# Results for crystals with the antifluorite structure: density, lattice parameter a and Debye temperature

The table lists density, lattice parameter a and Debye temperature for 6 crystals with the antifluorite structure, calculated with SevenNet-l3i5 in SevenNet. The formula alone fixes the mean atomic mass, so no calculation enters that column.

```
crystal  density (g/cm³)   a (Å)  mean atomic mass (u)  elastic Debye temperature (K)
Ti2Ni               5.18  5.8282                    51                            204
Al2Au               7.48  6.0628                    84                            213
Mg2Si               1.98  6.3606                    26                            426
Ca2Si               1.95  7.1707                    36                            329
Sr2Si               2.97  7.6900                    68                            219
Ba2Si               3.82  8.0748                   101                            142
```

As a rule, where the mean atomic mass is higher, the Debye temperature is lower. Compare Al2Au with Ti2Ni: the mean atomic mass of Al2Au is higher at 84 u (against 51 u), but its Debye temperature of 213 K is higher than the 204 K of Ti2Ni. Down one group, the Debye temperature falls at each step: Mg2Si 426 K, Ca2Si 329 K, Sr2Si 219 K, Ba2Si 142 K.